Computed bulk modulus, density of states near the Fermi level and lattice parameter a of selected crystals with the rock-salt structure

Table contents: bulk modulus, density of states near the Fermi level and lattice parameter a of 10 crystals with the rock-salt structure, from PBEsol calculations performed with VASP.

| crystal | bulk modulus (GPa) | DOS within 0.2 eV of the Fermi level (states/eV per atom) | a (Å) |
|---|---|---|---|
| InSb | 57 | 0.62 | 6.0376 |
| GaSb | 65 | 0.56 | 5.6992 |
| AlSb | 69 | 0.57 | 5.6979 |
| YS | 104 | 0.44 | 5.4591 |
| RhTe | 139 | 0.79 | 5.3913 |
| HfGe | 127 | 0.26 | 5.3653 |
| PtSi | 185 | 0.42 | 4.9990 |
| NiS | 158 | 0.66 | 4.6549 |
| ScC | 164 | 0.68 | 4.6381 |
| TaC | 346 | 0.31 | 4.4436 |

The highest density of states near the Fermi level is found for RhTe, the lowest density of states near the Fermi level for HfGe. The data give no consistent trend linking bulk modulus to density of states near the Fermi level. For AlSb 0.57 states/eV per atom, GaSb 0.56 states/eV per atom, InSb 0.62 states/eV per atom, where a single element is replaced by its heavier homologue, the density of states near the Fermi level changes direction along the series.